This table holds the net spin moment per atom outside the frozen 4f shells, formation energy and band gap on the k-point mesh of 6 crystals that contain oxygen, calculated with PBE+U in VASP. Gaps under 0.1 eV are given as zero. Some of these crystals exist only on paper, and calculations of this kind cannot show which of them can be made.

```
crystal             net moment per atom, without frozen 4f (μB)  formation energy (eV/atom)  gap on the k-point mesh (eV)
GdDy2NbO7 (Cmcm)                                            0.6                      -3.744                          2.63
Eu2HoTaO6 (P2_1/c)                                          1.4                      -3.596                          1.65
SrNd3Ni2O8 (Amm2)                                           0.2                      -2.831                          0.55
Ho2FeTcO6 (I4/m)                                            0.1                      -2.704                          1.11
NaDyCrO4 (Cmme)                                             0.3                      -2.696                          0.55
SrSmNiO4 (Cmcm)                                             0.1                      -2.631                          0.00
```

On the whole, the net spin moment per atom outside the frozen 4f shells is smaller where the formation energy is higher. An exception is Eu2HoTaO6: its formation energy is higher than that of GdDy2NbO7 (-3.596 eV/atom against -3.744 eV/atom), yet its net spin moment per atom outside the frozen 4f shells is larger (1.4 μB against 0.6 μB).